I ran PBEsol calculations in SIESTA 5.4.2 for 9 crystals of space group Cm that contain selenium and collected their formation energy and band gap in the table below.

\begin{tabular}{lrr}
\hline
crystal & formation energy (eV/atom) & band gap (eV) \\
\hline
CdFeSe2 & -0.11 & 0.00 \\
Zn2Sn2Te3Se & -0.25 & 0.00 \\
CuGe4Te3Se2 & -0.10 & 0.00 \\
Hg4Te2SeS & -0.18 & 0.00 \\
Cd4Te2SeS & -0.43 & 0.16 \\
Sc2Sb2Te5Se & -0.70 & 0.20 \\
Ge4Sn4Te7Se & -0.23 & 0.24 \\
Zn4Te2SeS & -0.44 & 0.45 \\
Zn3CdSe4 & -0.57 & 1.15 \\
\hline
\end{tabular}

Along the series Zn4Te2SeS 0.45 eV, Cd4Te2SeS 0.16 eV, Hg4Te2SeS 0.00 eV, only one element changes, moving down its group, and the band gap falls at every step. In general, a higher formation energy goes with a smaller band gap in this set, with some exceptions. One exception is Ge4Sn4Te7Se: its formation energy is higher than that of Cd4Te2SeS (-0.23 eV/atom against -0.43 eV/atom), yet its band gap is larger (0.24 eV against 0.16 eV). Averaged over the 3 crystals that contain zinc, the band gap is 0.53 eV, against 0.10 eV for the rest.